Calculations with LDA in Quantum ESPRESSO gave the minimum direct gaps of 9 crystals that contain zinc. The table below shows the results. Before the calculations, all structures were relaxed with HSE06. The mean atomic mass is not a calculated result. It follows from the chemical formula.

<table>
<tr><th>crystal</th><th>structure</th><th>mean atomic mass (u)</th><th>minimum direct gap (eV)</th></tr>
<tr><td>ZnTe</td><td>P6_422</td><td>96</td><td>0.21</td></tr>
<tr><td>ZnAlNO</td><td>Pmc2_1</td><td>31</td><td>2.38</td></tr>
<tr><td>V2Zn2O7</td><td>C2/m</td><td>31</td><td>2.61</td></tr>
<tr><td>ZnSiN2</td><td>Pna2_1</td><td>30</td><td>3.69</td></tr>
<tr><td>ZnCd4Te4Se</td><td>R3m</td><td>110</td><td>0.18</td></tr>
<tr><td>MgZn2CdS4</td><td>I-42m</td><td>49</td><td>1.79</td></tr>
<tr><td>Cu2ZnSnS4</td><td>I-4</td><td>55</td><td>0.15</td></tr>
<tr><td>ZnS</td><td>P6_3mc</td><td>49</td><td>1.83</td></tr>
<tr><td>ZnGeO3</td><td>R-3</td><td>37</td><td>2.64</td></tr>
</table>

Most crystals with a larger minimum direct gap show a lower mean atomic mass. ZnGeO3 and ZnAlNO are an exception. ZnGeO3 has the larger minimum direct gap (2.64 eV against 2.38 eV). Yet its mean atomic mass is higher, at 37 u against 31 u. Of the crystals in the table, ZnSiN2 has the largest minimum direct gap, at 3.69 eV. Cu2ZnSnS4 has the smallest, at 0.15 eV.